# Computed mean nearest-neighbour distance and density for a set of crystals of four elements

For 16 crystals of four elements, the mean nearest-neighbour distance and density were calculated with SevenNet-0 using SevenNet 0.13.0, and the results are given below. The column for the mean atomic mass is derived from the chemical formula of each crystal.

| crystal | structure | mean nearest-neighbour distance (Å) | mean atomic mass (u) | density (g/cm³) |
|---|---|---|---|---|
| HfTi2Ni3Sn3 | Imm2 | 2.57 | 89.6 | 8.231 |
| GaInSbP | P3m1 | 2.58 | 84.3 | 4.982 |
| Al2GaAg3Se6 | C2 | 2.50 | 76.8 | 4.995 |
| ZnAg2SnS4 | I-42m | 2.44 | 66.0 | 4.632 |
| CdCu2SnS4 | I-42m | 2.38 | 60.8 | 4.639 |
| RbInCuN2 | P-4m2 | 2.34 | 58.4 | 4.925 |
| BaLa2Cu2O6 | I4/mmm | 2.15 | 58.0 | 6.694 |
| BaSrRhO4 | I4mm | 2.20 | 56.0 | 6.176 |
| Al2Ga2As3N | C2 | 2.18 | 54.0 | 4.498 |
| Ba3GaPO7 | P6_3mc | 1.90 | 52.1 | 4.620 |
| K2GaCuCl6 | Fm-3m | 2.65 | 42.4 | 2.908 |
| V4AsC2Cl | P-6m2 | 2.21 | 42.3 | 5.582 |
| YAl2InN4 | P-42m | 2.02 | 39.2 | 4.722 |
| YScGa2O6 | P2_1/c | 1.92 | 36.9 | 5.056 |
| CaCdS2O8 | Amm2 | 1.63 | 28.7 | 3.671 |
| Mg2ScNbO6 | Pmm2 | 1.93 | 28.2 | 3.308 |

For most crystals in the table, a higher mean atomic mass is accompanied by a larger mean nearest-neighbour distance. Against this tendency, the mean nearest-neighbour distance of CdCu2SnS4 (2.38 Å) is smaller than that of K2GaCuCl6 (2.65 Å), even though the mean atomic mass of CdCu2SnS4 (60.8 u) is higher than that of K2GaCuCl6 (42.4 u).